### The densities of states near the Fermi level of crystals of four elements

For 6 crystals of four elements we compute the densities of states near the Fermi level with PBE, using FLEUR, and collect the results in the table below. The geometries rest on PBE+D3(BJ), with which we relax each crystal before the calculations reported here. The formula of each crystal fixes its mean atomic mass, so this column is not a computed result.

<table>
<tr><th>crystal</th><th>structure</th><th>DOS within 0.2 eV of the Fermi level (states/eV per atom)</th><th>mean atomic mass (u)</th></tr>
<tr><td>HfTiPtSe6</td><td>P3m1</td><td>0.226</td><td>99.47</td></tr>
<tr><td>TaSnSeS3</td><td>P3m1</td><td>0.348</td><td>79.14</td></tr>
<tr><td>NbSnSeS3</td><td>P3m1</td><td>0.417</td><td>64.46</td></tr>
<tr><td>VSnSeS3</td><td>P3m1</td><td>0.395</td><td>57.47</td></tr>
<tr><td>Hf2TeSe2S</td><td>P3m1</td><td>0.198</td><td>112.43</td></tr>
<tr><td>Ni2Pt3Si3Ge2</td><td>Cmmm</td><td>0.409</td><td>93.21</td></tr>
</table>

The density of states near the Fermi level spans a range from 0.198 states/eV per atom for Hf2TeSe2S to 0.417 states/eV per atom for NbSnSeS3. A higher density of states near the Fermi level tends to go with a lower mean atomic mass in this table. NbSnSeS3 and VSnSeS3 depart from the trend. With a density of states near the Fermi level of 0.417 states/eV per atom, NbSnSeS3 exceeds VSnSeS3 (0.395 states/eV per atom), yet the mean atomic mass of NbSnSeS3, 64.46 u, is higher than that of VSnSeS3, 57.47 u. The mean density of states near the Fermi level is 0.387 states/eV per atom among the 3 crystals that contain tin and 0.278 states/eV per atom among the others. The series VSnSeS3 0.395 states/eV per atom, NbSnSeS3 0.417 states/eV per atom, TaSnSeS3 0.348 states/eV per atom changes only one element, moving down its group, but the density of states near the Fermi level follows no single direction. A near match in density of states near the Fermi level between NbSnSeS3 (0.417 states/eV per atom) and Ni2Pt3Si3Ge2 (0.409 states/eV per atom) does not carry over to the mean atomic mass, which is 64.46 u for the one and 93.21 u for the other.

The calculations say nothing about whether all of these crystals can be made. Some of them are purely hypothetical.